Computed density, formation energy and volume per atom of crystals that contain nitrogen

Using PBE in VASP 6.6.1, we calculated the density, formation energy and volume per atom of 13 crystals that contain nitrogen, which the table below summarizes. The column of mean atomic mass is determined by the formula, not by the calculations.

```
crystal            density (g/cm³)  formation energy (eV/atom)  volume per atom (Å³)  mean atomic mass (u)
NbMoN2 (P4/mmm)                8.5                      -0.467                  10.6                    54
Nb3CN2 (Pmmm)                  8.0                      -0.882                  11.0                    53
InSbAsN (P3m1)                 5.8                       0.338                  23.3                    81
ScAlIn2N4 (Pm)                 5.2                      -0.649                  14.2                    45
Sc3GaN4 (Pm-3m)                4.8                      -1.380                  11.2                    33
ScAl6InN8 (R-3m)               4.8                      -1.031                   9.4                    27
Y2Sc3Al2N7 (Imm2)              4.7                      -1.497                  11.7                    33
Ga4AsP2N (R3m)                 4.6                      -0.216                  19.2                    54
AlCuSi2N4 (I-4)                4.2                      -0.907                  10.0                    25
Sc3S2N (Immm)                  3.8                      -1.809                  15.7                    35
Al3BN4 (P-43m)                 3.3                      -1.130                   9.4                    18
Sc3B5N8 (C2)                   3.0                      -1.100                  10.3                    19
AlNO4 (P3_121)                 2.8                      -0.968                  10.2                    17
```

The mean atomic mass mostly increases together with the volume per atom. Compared with NbMoN2, Sc3S2N has a larger volume per atom (15.7 Å³ against 10.6 Å³) but a lower mean atomic mass (35 u against 54 u), contrary to the trend. Crystals that contain indium, 3 in number, have a mean volume per atom of 15.6 Å³, whereas the others have one of 11.9 Å³.